## Work function, maximum atomic spin moment, mean nearest-neighbour distance and density of states near the Fermi level in films with (001) faces that contain antimony, calculated values

Calculated data: work function, maximum atomic spin moment, mean nearest-neighbour distance and density of states near the Fermi level of 6 films with (001) faces that contain antimony. Method: PBE. Program: unnamed code.

| crystal | crystal structure | film | work function (eV) | max. spin moment of an atom (μB) | mean nearest-neighbour distance (Å) | DOS within 0.2 eV of the Fermi level (states/eV per atom) |
|---|---|---|---|---|---|---|
| Cr2Fe3Sb10(001) | – | 8 Å, Cr at the surface | 4.1 | 3.36 | 2.571 | 0.959 |
| Fe3Co2Sb10(001) | – | 8 Å, Co at the surface | 4.4 | 1.41 | 2.497 | 0.948 |
| FeSb2(001) | Pnnm | 8.3 Å | 4.3 | 2.29 | 2.523 | 0.917 |
| Fe3Ni2Sb10(001) | – | 8 Å, Ni at the surface | 4.4 | 1.57 | 2.492 | 0.886 |
| MnCrAlSb(001) | P2_1 | 9.9 Å | 4.2 | 3.28 | 2.594 | 0.780 |
| Mn2AlSb(001) | P2_1 | 4.9 Å | 4.3 | 3.16 | 2.581 | 0.611 |

MnCrAlSb(001) has the largest mean nearest-neighbour distance in the table, 2.594 Å. Fe3Ni2Sb10(001) has the smallest mean nearest-neighbour distance, 2.492 Å. A larger maximum atomic spin moment mostly goes with a larger mean nearest-neighbour distance in this table. An example that breaks the trend is Cr2Fe3Sb10(001), whose maximum atomic spin moment of 3.36 μB is larger than the 3.28 μB of MnCrAlSb(001), but whose mean nearest-neighbour distance of 2.571 Å is smaller than the 2.594 Å of MnCrAlSb(001).